The maximum zone-centre phonon frequency without LO shift and band gap of crystals of space group R-3m that contain chlorine

We calculated the maximum zone-centre phonon frequency without LO shift and band gap for 7 crystals of space group R-3m that contain chlorine with PBE in CP2K. The results are given in the table. The column for mean atomic mass did not come from the calculations. It was worked out from the formula.

<table>
<tr><th>crystal</th><th>max. phonon at Γ, no LO shift (cm⁻¹)</th><th>band gap (eV)</th><th>mean atomic mass (u)</th></tr>
<tr><td>Cd2AsCl</td><td>152.5</td><td>0.000</td><td>84</td></tr>
<tr><td>CsLaCl4</td><td>239.2</td><td>4.781</td><td>69</td></tr>
<tr><td>RbLaCl4</td><td>236.0</td><td>4.760</td><td>61</td></tr>
<tr><td>Sr2NCl</td><td>377.3</td><td>1.901</td><td>56</td></tr>
<tr><td>KLaCl4</td><td>235.8</td><td>4.706</td><td>53</td></tr>
<tr><td>Li5BrCl4</td><td>403.6</td><td>4.958</td><td>26</td></tr>
<tr><td>Li4PCl</td><td>489.4</td><td>0.756</td><td>16</td></tr>
</table>

The maximum zone-centre phonon frequency without LO shift was highest for Li4PCl and lowest for Cd2AsCl, with values of 489.4 cm⁻¹ and 152.5 cm⁻¹. When the crystals were compared by maximum zone-centre phonon frequency without LO shift and by mean atomic mass, a higher maximum zone-centre phonon frequency without LO shift was mostly matched by a lower mean atomic mass. This did not hold for CsLaCl4 and KLaCl4. Although the maximum zone-centre phonon frequency without LO shift was higher for CsLaCl4 (239.2 cm⁻¹) than for KLaCl4 (235.8 cm⁻¹), the mean atomic mass of CsLaCl4 (69 u) was higher than that of KLaCl4 (53 u). We split the table into the 3 crystals that contain lanthanum and the others. The mean maximum zone-centre phonon frequency without LO shift was 237.0 cm⁻¹ for the first group and 355.7 cm⁻¹ for the second.